**Defect formation energy, maximum shift of a host atom and outward shift of the neighbours across point defects in crystals that contain aluminium**

This brief covers 16 point defects in crystals that contain aluminium. Their defect formation energy, maximum shift of a host atom and outward shift of the neighbours, as listed in the table, were calculated with MACE-MPA-0 in MACE.

| crystal | crystal structure | defect | defect formation energy (eV) | max. shift of a host atom (Å) | mean outward shift of neighbours (Å) |
|---|---|---|---|---|---|
| AlBN2 | P-4m2 | N vacancy, cell of 31 atoms | 4.040 | 0.308 | 0.053 |
| Al3In | I4/mmm | In vacancy, cell of 35 atoms | 0.277 | 0.136 | -0.135 |
| BaAl4PbTe8 | P422 | Al vacancy (site 2 of 2), cell of 27 atoms | 2.676 | 0.758 | -0.181 |
| Al2GaAs2P | P3m1 | P-on-As antisite (next to 4 Al), cell of 24 atoms | -0.279 | 0.077 | -0.062 |
| Al10Co3PtRh | Pm | Pt-on-Co antisite (next to 8 Al, 1 Co and 1 Rh), cell of 30 atoms | -0.652 | 0.102 | 0.071 |
| MgAlGaO4 | Imma | O vacancy (next to 2 Al, 1 Ga and 1 Mg), cell of 27 atoms | 6.567 | 0.693 | -0.049 |
| TiAlO3 | R3c | O vacancy, cell of 39 atoms | 5.829 | 0.310 | -0.186 |
| AlGa2InP4 | P-4m2 | Al-on-In antisite, cell of 32 atoms | -0.794 | 0.141 | -0.138 |
| Al2InSb3 | P3m1 | Sb vacancy (next to 4 Al), cell of 23 atoms | 3.181 | 1.201 | 0.270 |
| AlGaIn2O6 | Cm | In vacancy (4-fold site), cell of 29 atoms | 6.784 | 0.364 | -0.103 |
| InAlN2 | Cm | In vacancy (site 1 of 3), cell of 35 atoms | 4.823 | 0.330 | 0.138 |
| AlAs | wurtzite | Al-on-As antisite, cell of 72 atoms | 1.538 | 0.111 | 0.110 |
| Al2RuB6 | R-3m | B-on-Al antisite, cell of 36 atoms | 1.748 | 0.321 | 0.029 |
| AlGaIn2N4 | I-4 | In-on-Al antisite, +1.5% biaxial strain in the (001) plane, cell of 32 atoms | 3.393 | 0.227 | 0.222 |
| LuAl2 | cubic Laves | Al vacancy, cell of 23 atoms | 1.611 | 0.042 | -0.042 |
| ScAl | R-3m | Sc-on-Al antisite, +4.5% biaxial strain in the (111) plane, cell of 32 atoms | 0.027 | 0.122 | 0.091 |

The table shows a tendency for defect formation energy and maximum shift of a host atom to increase together: where the defect formation energy is higher, the maximum shift of a host atom is mostly larger. The Al vacancy in LuAl2 and the Al-on-In antisite in AlGa2InP4 run against this tendency. The defect formation energy of the Al vacancy in LuAl2 is higher (1.611 eV against -0.794 eV), yet its maximum shift of a host atom is smaller (0.042 Å against 0.141 Å). Among the crystals listed, the Sb vacancy in Al2InSb3 has the largest maximum shift of a host atom (1.201 Å) and the Al vacancy in LuAl2 the smallest (0.042 Å).

Defect energies are stated for neutral defects, with atoms exchanged with the pure elements.